## Crystals of two elements: calculated density of states near the Fermi level and volume per atom

Using BLYP in SIESTA, we calculate the density of states near the Fermi level and volume per atom for each of 12 crystals of two elements. The table shows the values.

| crystal | DOS within 0.2 eV of the Fermi level (states/eV per atom) | volume per atom (Å³) |
|---|---|---|
| Be5Pd (F-43m) | 0.164 | 9.13 |
| Hf2Rh (I4/mcm) | 1.295 | 20.32 |
| TaAl3 (Imm2) | 0.400 | 17.19 |
| HfB2 (P6/mmm) | 0.104 | 10.32 |
| ZrB2 (P6/mmm) | 0.107 | 10.67 |
| Zr2Rh (I4/mcm) | 1.479 | 20.75 |
| Li3Ag (Fm-3m) | 0.373 | 16.92 |
| ZrO (P-62m) | 0.062 | 13.59 |
| HfSi (Pnma) | 0.225 | 17.91 |
| NbRe (Cmmm) | 0.636 | 16.96 |
| WC (WC type) | 0.160 | 10.93 |
| TiB2 (P6/mmm) | 0.145 | 8.88 |

The density of states near the Fermi level tends to rise with the volume per atom: where the volume per atom is larger, the density of states near the Fermi level is mostly higher too. ZrO and Be5Pd go against this tendency. The volume per atom of ZrO is larger (13.59 Å³ against 9.13 Å³), yet its density of states near the Fermi level is lower (0.062 states/eV per atom against 0.164 states/eV per atom). Likewise, HfB2 shows the larger volume per atom (10.32 Å³, compared with 8.88 Å³ for TiB2), while its density of states near the Fermi level is lower: 0.104 states/eV per atom against 0.145 states/eV per atom for TiB2. For the remaining crystals the mean density of states near the Fermi level is 0.533 states/eV per atom, while for the 3 that contain boron it is 0.119 states/eV per atom. Down the group, the density of states near the Fermi level drops step by step: TiB2 0.145 states/eV per atom, ZrB2 0.107 states/eV per atom, HfB2 0.104 states/eV per atom. Of all entries, Zr2Rh shows the highest density of states near the Fermi level (1.479 states/eV per atom) and ZrO the lowest density of states near the Fermi level (0.062 states/eV per atom).